### Computed density of states near the Fermi level and Fermi velocity of crystals that contain germanium

In this experiment 10 crystals that contain germanium were calculated with r2SCAN in VASP, and their density of states near the Fermi level and Fermi velocity are set out below. No relaxation was performed at this stage. The structures had already been relaxed with PBEsol. Unlike the other quantities, the mean atomic mass requires no calculation beyond the formula.

| crystal | structure | mean atomic mass (u) | DOS within 0.2 eV of the Fermi level (states/eV per atom) | mean Fermi velocity (×10⁵ m/s) |
|---|---|---|---|---|
| HfGeSnC | R3m | 95.5 | 0.35 | 7.6 |
| ZrHfGeN | R3m | 89.1 | 0.38 | 6.4 |
| VGe2B | R3m | 51.8 | 0.39 | 5.6 |
| HgGeSb2 | R3m | 129.2 | 0.29 | 5.1 |
| MoGeSnC | Pmm2 | 74.8 | 0.45 | 4.9 |
| VAlGe2 | R3m | 55.8 | 0.70 | 4.6 |
| VInGe2 | R3m | 77.8 | 0.46 | 4.6 |
| TiNbGe2 | Cmmm | 71.5 | 0.47 | 4.5 |
| VGaGe2 | R3m | 66.5 | 0.68 | 4.4 |
| TaGe2Sb | R3m | 112.0 | 0.52 | 3.9 |

- HfGeSnC shows the highest Fermi velocity in the table (7.6 ×10⁵ m/s), TaGe2Sb the lowest (3.9 ×10⁵ m/s).
- On the whole, the density of states near the Fermi level is lower where the Fermi velocity is higher.
- A departure from this is found for ZrHfGeN and HgGeSb2. Although the Fermi velocity of ZrHfGeN is higher (6.4 ×10⁵ m/s versus 5.1 ×10⁵ m/s), its density of states near the Fermi level is higher (0.38 states/eV per atom versus 0.29 states/eV per atom).
- No monotonic trend in the Fermi velocity emerges down the group: VAlGe2 4.6 ×10⁵ m/s, VGaGe2 4.4 ×10⁵ m/s, VInGe2 4.6 ×10⁵ m/s.